**Melting point and linear thermal expansion coefficient at 300 K in crystals with the cubic Laves structure**

Here we collect the melting point and linear thermal expansion coefficient at 300 K of 6 crystals with the cubic Laves structure. The values come from calculations with PBEsol, run in VASP. Melting was simulated with a machine-learned potential, and the result corrected to PBEsol.

```
crystal	melting point (K)	linear thermal expansion at 300 K (×10⁻⁶/K)
ZrMo2	2121.4	5
YAl2	1792.5	11
LaAl2	1668.3	11
ScAl2	1634.1	12
CaAl2	1432.9	16
MgCu2	1167.2	15
```

The linear thermal expansion coefficient at 300 K is largest for CaAl2, at 16 ×10⁻⁶/K. It is smallest for ZrMo2, at 5 ×10⁻⁶/K. Crystals with a higher melting point mostly have a smaller linear thermal expansion coefficient at 300 K. An exception is CaAl2. Its melting point of 1432.9 K is higher than the 1167.2 K of MgCu2. Its linear thermal expansion coefficient at 300 K of 16 ×10⁻⁶/K is larger than the 15 ×10⁻⁶/K of MgCu2.